The following table gives gap between filled and empty levels and maximum atomic spin moment for 13 point defects in crystals that contain oxygen. Each value is a calculated one. The method is PBEsol+U, and the program is SIESTA 5.4.2. The crystal structures had been relaxed with PBEsol before these calculations.

\begin{tabular}{lrrrr}
\hline
crystal & crystal structure & defect & gap between filled and empty levels (eV) & max. spin moment of an atom (μB) \\
\hline
ZrHfTiGeO8 & Pm & 6.25\% N & 0.492 & 0.746 \\
BaTiO3 & Amm2 & V-doped, cell of 30 atoms & 0.993 & 0.941 \\
TiSiO4 & C2 & Ga-doped, cell of 36 atoms & 0.000 & 0.155 \\
Li2AlFeO4 & Pmn2\_1 & N-doped, cell of 32 atoms & 0.626 & 4.058 \\
AlFeBi2O6 & R3 & Ru-doped, cell of 40 atoms & 0.000 & 4.125 \\
Li2CrO4 & Cmcm & Li interstitial, cell of 29 atoms & 0.000 & 0.628 \\
CaCdMo2O8 & I-4 & Ta-doped, cell of 24 atoms & 0.000 & 0.132 \\
MgZn3O4 & Cm & Mn-doped, −2.4\% biaxial strain in the (11-20) plane, cell of 32 atoms & 0.485 & 4.530 \\
NiO & R-3m & Cu-doped, cell of 28 atoms & 0.000 & 1.630 \\
Ta3VO10 & Pm & 5\% F & 0.113 & 0.553 \\
K2NiO2 & I4/mmm & Cu interstitial, −1\% biaxial strain in the (001) plane, cell of 26 atoms & 0.620 & 1.417 \\
PbTiO3 & P4mm & 5.56\% Cl & 0.078 & 0.634 \\
MnMoO4 & P2/c & Cr-doped, cell of 24 atoms & 0.000 & 3.440 \\
\hline
\end{tabular}

Knowing the gap between filled and empty levels of a crystal here says little about its maximum atomic spin moment.